## Band gaps computed for a set of crystals that contain cadmium

This table gives computed band gaps for 11 crystals that contain cadmium. The calculations used PBE as implemented in GPAW. Structural relaxation preceded these calculations and used PBEsol. The mean atomic mass is not a computed result. It follows directly from the chemical formula.

<table>
<tr><th>crystal</th><th>band gap (eV)</th><th>mean atomic mass (u)</th></tr>
<tr><td>CdAu3Pb (P3m1)</td><td>0.00</td><td>182.1</td></tr>
<tr><td>Ba3CdSn4O12 (Pmm2)</td><td>1.13</td><td>59.6</td></tr>
<tr><td>Mg3CdF8 (Amm2)</td><td>4.92</td><td>28.1</td></tr>
<tr><td>Zn3CdTe2S2 (Cmm2)</td><td>0.78</td><td>78.5</td></tr>
<tr><td>CdTe (zinc blende)</td><td>0.79</td><td>120.0</td></tr>
<tr><td>Cd2HgTe3 (I-4m2)</td><td>0.25</td><td>134.7</td></tr>
<tr><td>CdSnPbTe3 (I4mm)</td><td>0.00</td><td>136.9</td></tr>
<tr><td>Cd2PCl (R3m)</td><td>0.00</td><td>72.8</td></tr>
<tr><td>CdZnS2 (P-6m2)</td><td>0.62</td><td>60.5</td></tr>
<tr><td>TlCd (P4/mmm)</td><td>0.00</td><td>158.4</td></tr>
<tr><td>ZnBe2Cd3O6 (P1)</td><td>0.77</td><td>43.1</td></tr>
</table>

In most cases, the crystals with a higher mean atomic mass have a smaller band gap. Compare CdTe with CdZnS2. The mean atomic mass is higher for CdTe (120.0 u against 60.5 u). The band gap is larger for CdTe (0.79 eV against 0.62 eV).